The table lists the band gap and mean nearest-neighbour distance of 10 crystals that contain tellurium, as calculated with PBE in the unnamed plane-wave code. The mean atomic mass follows from the chemical formula alone and is not a result of the calculations. With PBE, calculated band gaps are generally smaller than the measured ones.

| crystal | band gap (eV) | mean atomic mass (u) | mean nearest-neighbour distance (Å) |
|---|---|---|---|
| Ge3PbTe2SeS (Pm) | 0.446 | 99 | 2.722 |
| CaZrAg2Te4 (Cmm2) | 0.302 | 107 | 2.884 |
| ZnTe (P6_222) | 0.280 | 96 | 2.715 |
| CdHgTeS (P4/mmm) | 0.000 | 118 | 2.906 |
| Pb3Te2Se (P3m1) | 0.679 | 159 | 3.013 |
| MnPtTe2 (P-3m1) | 0.000 | 126 | 2.832 |
| GaAuGeTe4 (I-4) | 0.268 | 121 | 2.677 |
| ZnSn4Te4Se (I4mm) | 0.000 | 113 | 2.970 |
| Zr6NiTe2 (P-62m) | 0.000 | 96 | 2.826 |
| Ge2Bi2Te5 (Cm) | 0.209 | 133 | 2.878 |

The mean band gap is 0.375 eV for the 3 crystals that contain selenium and 0.151 eV for the others. No clear connection between the mean atomic mass and the band gap can be seen among these crystals.